This memo covers 16 crystals of space group P31m. Their density and volume per atom were calculated with UPET using PET-OMAD-S+D3(BJ), and the results are tabulated below. The mean atomic mass is derived from the formula, not from the calculations.

```
crystal,density (g/cm³),mean atomic mass (u),volume per atom (Å³)
Al2Ga3InAs6,5.0,69,22.907
Si5SnC6,4.2,28,10.938
GeSn5C6,6.9,62,14.896
In6SbAs3P2,5.6,91,27.272
Ge5SnC6,6.2,46,12.282
AlB5N6,3.5,14,6.469
Hg6Te3SeS2,8.2,144,29.362
AlGa5N6,5.8,38,11.035
MgZn3Cd2Se6,5.3,77,24.033
Al5BN6,3.4,19,9.446
In6Sb2AsP3,5.5,92,27.799
Si5PbC6,5.2,35,11.170
Y3ScAl6In2N12,4.6,36,13.113
Al6SbAs3P2,3.5,48,22.259
Si5GeC6,3.8,24,10.413
AlGa3In2As6,5.3,76,23.747
```

The data suggest that the mean atomic mass is generally higher for crystals with a larger volume per atom. Compare Si5PbC6 with AlGa5N6: volume per atom 11.170 Å³ against 11.035 Å³, mean atomic mass 35 u against 38 u. Here the larger volume per atom comes with a lower mean atomic mass, contrary to the tendency. Going down the group, with only one element changing, the volume per atom rises at each step: Si5GeC6 10.413 Å³, Si5SnC6 10.938 Å³, Si5PbC6 11.170 Å³.